Calculated lattice parameter b, lattice parameter a, density of states near the Fermi level and density of crystals of space group Immm that contain tellurium

We calculated the lattice parameter b, lattice parameter a, density of states near the Fermi level and density of 6 crystals of space group Immm that contain tellurium with PBE, using VASP 6.6.1. The values are collected below.

```
crystal      b (Å)  a (Å)  DOS within 0.2 eV of the Fermi level (states/eV per atom)  density (g/cm³)
BiSbTe3     6.4318  4.480                                                      0.673             7.09
ScSbTe3     6.2380  4.214                                                      0.622             5.85
GaIn2Te3    6.2321  4.358                                                      0.443             6.40
InSbTe3     6.2734  4.418                                                      0.399             6.44
GaSbTe3     6.1544  4.336                                                      0.384             6.33
ZnPb2TeSe2  6.1057  4.237                                                      0.084             7.60
```

Of all entries, BiSbTe3 reaches the highest density of states near the Fermi level with 0.673 states/eV per atom, while ZnPb2TeSe2 stays at 0.084 states/eV per atom, the lowest value listed. Crystals with a larger lattice parameter b mostly have a higher density of states near the Fermi level as well. InSbTe3 goes against this tendency. Its lattice parameter b is larger than that of ScSbTe3 (6.2734 Å against 6.2380 Å), yet its density of states near the Fermi level is lower (0.399 states/eV per atom against 0.622 states/eV per atom).